Crystals that contain phosphorus and their calculated effective electron mass and minimum direct gap

Using VASP 6.6.1 at the rev-vdW-DF2 level, the effective electron mass and minimum direct gap were computed for 7 crystals that contain phosphorus, and the table below reports them. While the other values are calculated, the mean atomic mass is simply obtained from the chemical formula.

| crystal | structure | electron mass (mₑ) | mean atomic mass (u) | minimum direct gap (eV) |
|---|---|---|---|---|
| AlB3P2N2 | P3m1 | 0.338 | 18.7 | 0.695 |
| YbGePCl | R3m | 0.394 | 78.0 | 1.328 |
| GaB3P2N2 | R3m | 0.512 | 24.0 | 1.082 |
| LiPO2 | P4mm | 0.554 | 17.5 | 1.551 |
| Pb3P2O8 | R-3m | 0.566 | 62.4 | 3.489 |
| Pb3AsPO8 | R3m | 0.611 | 65.8 | 3.178 |
| P2O3 | Fd-3m | 2.946 | 22.0 | 4.153 |

Across the table, crystals with a larger minimum direct gap mostly have a larger effective electron mass as well, although the link is not strict. The comparison between YbGePCl and GaB3P2N2 departs from this pattern, since YbGePCl has the larger minimum direct gap, 1.328 eV against 1.082 eV, while its effective electron mass is smaller, 0.394 mₑ against 0.512 mₑ. Of the crystals in the table, P2O3 has the largest effective electron mass, at 2.946 mₑ, and AlB3P2N2 the smallest effective electron mass, at 0.338 mₑ.